## Computed formation energy and minimum direct gap for crystals of space group P4mm

For 20 crystals of space group P4mm, the formation energy and minimum direct gap were calculated with PBEsol using VASP, and the results are given in the following table.

```
crystal       formation energy (eV/atom)  minimum direct gap (eV)
Na2Cu2TeSe                       −0.5115                     0.18
Sr2ZrSnO6                        −2.8452                     2.97
CsNa2CuTe2                       −0.3912                     0.50
Li2Cu2TeSe                       −0.5882                     0.82
YScGa2N4                         −1.0034                     0.41
KLaTaInO6                        −2.6517                     2.31
BaNbNO2                          −2.4003                     1.14
Th2PIO2                          −2.6092                     0.34
Cs2Sn2Br3Cl3                     −1.4045                     0.71
SrNbNO2                          −2.3951                     1.27
BaZrCl2O2                        −2.7005                     1.80
WSO6                             −1.3911                     1.40
K2Cu2TeSe                        −0.5371                     0.42
MgZrO3                           −2.8737                     2.51
InTlBrCl                         −0.8210                     1.16
Ca2TaGaN4                        −0.9807                     1.20
CaTiO3                           −3.2283                     2.81
LaScCu2Te2O2                     −1.7889                     1.04
Ti2GePbO6                        −2.3591                     2.46
RbInBrCl                         −1.2917                     2.74
```

The table showed a tendency for the minimum direct gap to be smaller in crystals where the formation energy was higher. This tendency did not hold for Ca2TaGaN4 and Th2PIO2. Although Ca2TaGaN4 had the higher formation energy (−0.9807 eV/atom against −2.6092 eV/atom), its minimum direct gap of 1.20 eV was larger than the 0.34 eV of Th2PIO2.

No crystal in the table exceeded Sr2ZrSnO6 in minimum direct gap (2.97 eV), and none fell below Na2Cu2TeSe (0.18 eV). Along the series Li2Cu2TeSe 0.82 eV, Na2Cu2TeSe 0.18 eV, K2Cu2TeSe 0.42 eV, steps down the group did not all move the minimum direct gap in the same direction.